Table of density of states near the Fermi level and work function: films that contain titanium

The table lists the density of states near the Fermi level and work function of 19 films that contain titanium, calculated with optB88-vdW in CP2K. The geometries come from an earlier relaxation with PBEsol.

| crystal | crystal structure | film | DOS within 0.2 eV of the Fermi level (states/eV per atom) | work function (eV) |
|---|---|---|---|---|
| HfTiNb2C4(010) | C2/m | 7.9 Å | 0.331 | 4.0 |
| TiTa2C3(100) | C2/m | 19.8 Å | 0.332 | 4.0 |
| Ti3CN2(010) | Immm | 4.2 Å | 0.445 | 3.2 |
| Ti5NbN6(100) | C2/m | 9.0 Å | 0.446 | 3.5 |
| TiAl4Mo(001) | C2/m | 18.1 Å | 0.478 | 4.4 |
| TiWSi4(110) | F222 | 4.0 Å | 0.485 | 4.3 |
| HfTi2CN2(010) | Imm2 | 4.3 Å | 0.492 | 3.0 |
| TiSiGe(110) | F222 | 6.3 Å | 0.493 | 4.7 |
| Ti2CN(100) | Pmmn | 6.0 Å | 0.564 | 3.9 |
| TiPdSi2(010) | Pmc2_1 | 14.3 Å | 0.571 | 4.8 |
| TiSi2(100) | Cmcm | 7.0 Å | 0.586 | 4.4 |
| TiIrSi2(010) | Pmc2_1 | 13.9 Å | 0.635 | 4.9 |
| ZrTiSi4(010) | Amm2 | 7.2 Å | 0.656 | 4.6 |
| TiGe2(100) | Fddd | 5.0 Å | 0.734 | 4.2 |
| TiVSi4(010) | Amm2 | 5.2 Å | 0.747 | 4.8 |
| TiMoN(100) | Imma | 6.2 Å | 0.772 | 3.9 |
| TiTaC(11-20) | P3m1 | 9.2 Å | 0.778 | 3.6 |
| Sc2TiNbGa4(110) | – | 8 Å, Ti at the surface | 0.948 | 3.9 |
| Ti4CuAg(110) | P4/mmm | 8.2 Å | 1.444 | 4.1 |

The largest work function belongs to TiIrSi2(010) (4.9 eV), the smallest to HfTi2CN2(010) (3.0 eV). Here density of states near the Fermi level and work function vary without a clear connection. TiWSi4(110) and HfTi2CN2(010) almost match in density of states near the Fermi level (0.485 states/eV per atom against 0.492 states/eV per atom). Their work functions, 4.3 eV and 3.0 eV, do not. Mean work function: 3.5 eV for the 5 crystals that contain nitrogen, 4.3 eV for the rest.